Values of density, bulk modulus, elastic constant C11 and elastic constant C33 in a set of crystals that contain tin

The table lists the density, bulk modulus, elastic constant C11 and elastic constant C33 of 11 crystals that contain tin, calculated with MACE-MPA-0+D3(BJ) in MACE.

```
crystal             density (g/cm³)  bulk modulus (GPa)  C11 (GPa)  C33 (GPa)
CsSnBr2Cl (P4/mmm)            3.976                  21       48.1      49.09
SnSiO4 (I-4)                  3.285                  25       57.2      38.97
TiSn3Se5S3 (P3m1)             5.286                  31      108.2      28.41
Hg2GeSnP4 (I-4)               6.307                  77       97.9      95.38
Sr3HfSnO7 (I4mm)              6.397                 138      272.7     263.67
Sn3N4 (P6_3/m)                5.825                 139      189.2     237.90
Sc2ZnSnO6 (P-6m2)             5.008                 152      196.6     177.96
KLaSn2O6 (P4/mmm)             6.260                 158      289.4     299.46
MgTiCdSnO6 (R3)               5.654                 159      284.7     227.23
HfAl2SnO6 (P4/mmm)            7.310                 200      327.8     345.81
Zr2GeSnO8 (I-42m)             6.261                 216      383.8     334.54
```

Across the table, a higher density and a higher elastic constant C33 generally occur together. Exceptions exist. One is Hg2GeSnP4, whose density of 6.307 g/cm³ is higher than the 5.825 g/cm³ of Sn3N4, while its elastic constant C33 of 95.38 GPa is lower than the 237.90 GPa of Sn3N4. For Hg2GeSnP4 and Zr2GeSnO8, the density is almost the same, 6.307 g/cm³ and 6.261 g/cm³, whereas the elastic constant C33 is clearly different, 95.38 GPa and 334.54 GPa. SnSiO4 sits at the bottom of the density range with 3.285 g/cm³, and HfAl2SnO6 at the top with 7.310 g/cm³.